Calculations with PET-MAD-S 1.6+D3(BJ), run in UPET 0.3.1, supply the density and lattice parameter a of the 12 crystals of space group P3m1 that contain carbon in the table. We derive the mean atomic mass from the formula rather than from the calculations.

```
crystal    density (g/cm³)  a (Å)  mean atomic mass (u)
SiC                  3.250   3.07                 20.05
Si4GeC5              3.855   3.10                 24.50
Si3GeC4              3.999   3.11                 25.62
Si3SnC4              4.476   3.20                 31.38
GeC                  5.953   3.22                 42.32
Si3PbC4              5.838   3.22                 42.44
SiSnC2               5.436   3.32                 42.70
Sc2SeC               3.570   3.79                 45.22
Si2Ge2SnC            4.791   3.78                 55.36
HfSiC2               7.383   3.30                 57.65
SnC                  6.817   3.56                 65.36
In2CS                5.510   3.80                 68.43
```

Of all entries, In2CS shows the largest lattice parameter a (3.80 Å), while SiC shows the smallest (3.07 Å). Crystals with a larger lattice parameter a tend to have a higher mean atomic mass as well.

One exception involves Sc2SeC and HfSiC2. Although Sc2SeC has the larger lattice parameter a, with 3.79 Å against 3.30 Å, its mean atomic mass of 45.22 u is lower than that of HfSiC2, 57.65 u. The 8 crystals that contain silicon have a mean lattice parameter a of 3.26 Å, the others one of 3.59 Å.